# Crystals of space group I-42d that contain sulfur: lattice parameter c and band gap

Lattice parameter c and band gap were calculated for 8 crystals of space group I-42d that contain sulfur with rSCAN in GPAW and are collected below. Mean atomic mass is not a calculated result. It follows from the formula.

| crystal | mean atomic mass (u) | c (Å) | band gap (eV) |
|---|---|---|---|
| GeS2 | 45.6 | 9.034 | 2.923 |
| GaCuS2 | 49.3 | 10.545 | 1.180 |
| LiGaS2 | 35.2 | 10.309 | 3.541 |
| SiS2 | 30.7 | 8.700 | 3.492 |
| CuBS2 | 34.6 | 9.031 | 1.959 |
| LiAlS2 | 24.5 | 10.193 | 4.003 |
| AgGaS2 | 60.4 | 10.439 | 1.474 |
| GaAuS2 | 82.7 | 10.629 | 0.345 |

Where the mean atomic mass is higher, the lattice parameter c is mostly larger too. Exception: CuBS2 has the higher mean atomic mass (34.6 u vs 24.5 u for LiAlS2), but its lattice parameter c is smaller (9.031 Å vs 10.193 Å). Mean lattice parameter c: 10.480 Å for the 4 crystals that contain gallium, 9.239 Å for the others.